## Density of states near the Fermi level, work function and mean nearest-neighbour distance across films with (11-20) faces

The table below lists 15 films with (11-20) faces with their density of states near the Fermi level, work function and mean nearest-neighbour distance, all calculated with PBEsol in GPAW.

\begin{tabular}{lrrrrr}
\hline
crystal & crystal structure & film & DOS within 0.2 eV of the Fermi level (states/eV per atom) & work function (eV) & mean nearest-neighbour distance (Å) \\
\hline
NbAlN2(11-20) & R-3m & 8.7 Å & 0.263 & 3.6 & 2.003 \\
TaB2(11-20) & – & 9 Å, Ta at the surface & 0.281 & 4.8 & 1.978 \\
NbSi2B(11-20) & R3m & 6.2 Å & 0.283 & 4.0 & 2.111 \\
AlB2(11-20) & P6/mmm & 4.5 Å & 0.320 & 5.0 & 1.905 \\
WSiC2(11-20) & P3m1 & 4.6 Å & 0.428 & 4.5 & 1.867 \\
TaGe2Sb(11-20) & R3m & 7.3 Å & 0.452 & 4.7 & 2.640 \\
S(11-20) & Pm-3m & 16.0 Å & 0.473 & 5.1 & 2.450 \\
In2Bi(11-20) & P-6m2 & 13.6 Å & 0.516 & 3.9 & 3.147 \\
TaInSe2(11-20) & P-6m2 & 8.5 Å & 0.546 & 4.3 & 2.627 \\
Ni2BiAs(11-20) & P-6m2 & 7.6 Å & 0.635 & 4.6 & 2.415 \\
TiAl(11-20) & WC type & 5.7 Å & 0.683 & 3.5 & 2.687 \\
Mn2BiAs(11-20) & P-6m2 & 3.8 Å & 0.760 & 4.4 & 2.468 \\
V2C(11-20) & CdI2 type & 4.3 Å & 0.901 & 3.9 & 1.954 \\
Nb2Al(11-20) & P6\_3/mmc & 9.3 Å & 1.012 & 4.6 & 2.688 \\
CoNi(11-20) & R-3m & 6.1 Å & 1.310 & 4.6 & 2.358 \\
\hline
\end{tabular}

For the work function, the two extremes are S(11-20), at 5.1 eV, and TiAl(11-20), at 3.5 eV. For this set of crystals, the mean nearest-neighbour distance and the work function vary without any clear link between them. Although TaGe2Sb(11-20) and TiAl(11-20) share nearly the same mean nearest-neighbour distance, 2.640 Å and 2.687 Å, they differ clearly in work function, which is 4.7 eV for TaGe2Sb(11-20) and 3.5 eV for TiAl(11-20).